### Crystals of space group I-4m2: maximum zone-centre phonon frequency without LO shift and minimum optical phonon frequency

For 11 crystals of space group I-4m2, maximum zone-centre phonon frequency without LO shift and minimum optical phonon frequency were calculated with PET-OMat-S in UPET 0.3.1, and the table gives the results.

```json
[
  {"crystal": "GaGeBiTe4", "max. phonon at Γ, no LO shift (cm⁻¹)": 184, "min. optical phonon at Γ (cm⁻¹)": -107.2},
  {"crystal": "GeBi2Te2S2", "max. phonon at Γ, no LO shift (cm⁻¹)": 224, "min. optical phonon at Γ (cm⁻¹)": -155.8},
  {"crystal": "GeSb2Te2S2", "max. phonon at Γ, no LO shift (cm⁻¹)": 230, "min. optical phonon at Γ (cm⁻¹)": -184.4},
  {"crystal": "In5SbP4", "max. phonon at Γ, no LO shift (cm⁻¹)": 300, "min. optical phonon at Γ (cm⁻¹)": 37.4},
  {"crystal": "MgCd4S5", "max. phonon at Γ, no LO shift (cm⁻¹)": 345, "min. optical phonon at Γ (cm⁻¹)": 43.5},
  {"crystal": "CaLiGaP2", "max. phonon at Γ, no LO shift (cm⁻¹)": 445, "min. optical phonon at Γ (cm⁻¹)": 77.0},
  {"crystal": "TiNiRuSi2", "max. phonon at Γ, no LO shift (cm⁻¹)": 530, "min. optical phonon at Γ (cm⁻¹)": 119.2},
  {"crystal": "Al3PN2", "max. phonon at Γ, no LO shift (cm⁻¹)": 618, "min. optical phonon at Γ (cm⁻¹)": 197.2},
  {"crystal": "InB2AsP2", "max. phonon at Γ, no LO shift (cm⁻¹)": 652, "min. optical phonon at Γ (cm⁻¹)": 100.1},
  {"crystal": "CoNiB2", "max. phonon at Γ, no LO shift (cm⁻¹)": 741, "min. optical phonon at Γ (cm⁻¹)": 154.5},
  {"crystal": "NbMnC", "max. phonon at Γ, no LO shift (cm⁻¹)": 768, "min. optical phonon at Γ (cm⁻¹)": 149.7}
]
```

Minimum optical phonon frequency ranges from -184.4 cm⁻¹ for GeSb2Te2S2 to 197.2 cm⁻¹ for Al3PN2. Crystals with a higher maximum zone-centre phonon frequency without LO shift mostly have a higher minimum optical phonon frequency as well. An exception is GeSb2Te2S2. Its maximum zone-centre phonon frequency without LO shift, 230 cm⁻¹, is higher than that of GaGeBiTe4, 184 cm⁻¹, but its minimum optical phonon frequency, -184.4 cm⁻¹, is lower than the -107.2 cm⁻¹ of GaGeBiTe4. Minimum optical phonon frequency values of 149.7 cm⁻¹ for NbMnC and 197.2 cm⁻¹ for Al3PN2 give another exception: the minimum optical phonon frequency of NbMnC is lower, although its maximum zone-centre phonon frequency without LO shift is higher (768 cm⁻¹ against 618 cm⁻¹). Mean minimum optical phonon frequency: -149.1 cm⁻¹ for the 3 crystals that contain germanium, 109.8 cm⁻¹ for the others.

The table lists some phonon frequencies as negative. These are imaginary frequencies and show that this form of the structure is not stable.